For 14 crystals that contain oxygen, the band gaps were calculated in GPAW at the LDA level and are listed in the table. Before these calculations, all structures had been relaxed with PBEsol. Mean atomic masses come directly from the formulas, not from the calculations.

```
crystal	structure	band gap (eV)	mean atomic mass (u)
BaTi2PbO6	I4mm	1.87	53.63
HfTiGe2O8	P-1	1.68	41.63
BaSrHf2O6	Amm2	3.54	67.79
BaZr2PbO6	I4mm	3.26	62.30
SnPbO3	P4mm	1.13	74.78
CaCO3	R-3c	4.91	20.02
LiCo2S2O2	Cm	0.00	31.56
Li2IrOsO6	R3	0.00	49.23
TiZnO3	R3c	2.84	32.25
TaAlPb2O6	P4/mmm	1.38	71.83
HgGeO3	R32	0.00	64.24
Ba2SnPbO6	P4/mmm	0.00	69.66
Rb2CdSe2O6	R-3m	3.70	48.84
Cu2O	Pn-3m	0.60	47.70
```

The band gap and the mean atomic mass show no clear relation in this table.

With LDA, calculated band gaps usually come out smaller than in measurements.